Calculated Young's modulus, minimum optical phonon frequency and bulk modulus of crystals that contain oxygen

Calculations with PBEsol in VASP were made for 8 crystals that contain oxygen, and the Young's modulus, minimum optical phonon frequency and bulk modulus obtained from them are listed below.

<table>
<tr><th>crystal</th><th>Young's modulus (GPa)</th><th>min. optical phonon at Γ (cm⁻¹)</th><th>bulk modulus (GPa)</th></tr>
<tr><td>HfTiW2O8 (Cmmm)</td><td>282</td><td>-200.0</td><td>263</td></tr>
<tr><td>MgZn2O3 (P-3m1)</td><td>209</td><td>119.7</td><td>178</td></tr>
<tr><td>YScO3 (R-3)</td><td>185</td><td>131.8</td><td>164</td></tr>
<tr><td>LaScO3 (P2/m)</td><td>134</td><td>-148.5</td><td>125</td></tr>
<tr><td>Zn3CdO4 (Amm2)</td><td>74</td><td>33.5</td><td>119</td></tr>
<tr><td>Ba2CuO3 (Immm)</td><td>108</td><td>88.1</td><td>94</td></tr>
<tr><td>TaSbO4 (Pmn2_1)</td><td>121</td><td>33.6</td><td>72</td></tr>
<tr><td>HgNO3 (R3m)</td><td>16</td><td>83.9</td><td>29</td></tr>
</table>

The values of the bulk modulus spanned the range between HgNO3, with 29 GPa, and HfTiW2O8, with 263 GPa. In most cases, a crystal with a higher bulk modulus than another also had a higher Young's modulus. This did not hold for Zn3CdO4 and TaSbO4. The bulk modulus of Zn3CdO4 was higher (119 GPa against 72 GPa), while its Young's modulus was lower (74 GPa against 121 GPa).

Some frequencies in the table carried a minus sign. These denoted imaginary modes, which indicated that the structure could not remain stable in this form.